The following table summarizes the mean nearest-neighbour distance and surface energy calculated for 16 films that contain niobium, where every calculation used MACE-MPA-0 in MACE.

```
crystal	crystal structure	film	mean nearest-neighbour distance (Å)	surface energy (J/m²)
TaNbAg2O6(11-20)	R-3	10.9 Å	1.976	0.518
TaNbCS(010)	Imm2	4.7 Å	2.263	1.702
Nb2W3(010)	Fmmm	6.8 Å	2.736	2.800
Ti2NbN3(001)	Immm	18.3 Å	2.108	2.306
TiNbSi4(110)	F222	8.3 Å	2.510	2.319
LaNbSi2O8(100)	I-4m2	10.3 Å	1.742	0.390
NbFeO4(100)	Cmmm	9.8 Å	1.952	1.305
TiTaNbC3(110)	I4mm	6.6 Å	2.151	1.958
NbMo(100)	P2/m	6.5 Å	2.632	2.857
ZrNbN2(11-20)	P-6m2	7.7 Å	2.155	2.034
NbAlN2(11-20)	P-3m1	4.3 Å	1.990	2.188
TaNbN2(11-20)	P-6m2	8.8 Å	2.136	2.571
TaNbP2(010)	Pmm2	11.6 Å	2.482	2.367
HfNbO4(001)	P2_1/c	5.3 Å	1.924	0.898
Nb4C3(11-20)	R3m	4.7 Å	2.093	2.691
NbSi3C4(11-20)	P3m1	7.8 Å	1.883	2.134
```

A higher surface energy is mostly found in crystals whose mean nearest-neighbour distance is also larger. For TaNbCS(010) and Nb4C3(11-20) the tendency does not hold. With 2.263 Å, the mean nearest-neighbour distance of TaNbCS(010) is larger than the 2.093 Å of Nb4C3(11-20), yet its surface energy, 1.702 J/m², is lower than 2.691 J/m².

Although TaNbAg2O6(11-20) and NbAlN2(11-20) have nearly the same mean nearest-neighbour distance (1.976 Å and 1.990 Å), their surface energies differ clearly, at 0.518 J/m² and 2.188 J/m². Among the crystals in the table, NbMo(100) has the highest surface energy (2.857 J/m²), whereas LaNbSi2O8(100) has the lowest (0.390 J/m²).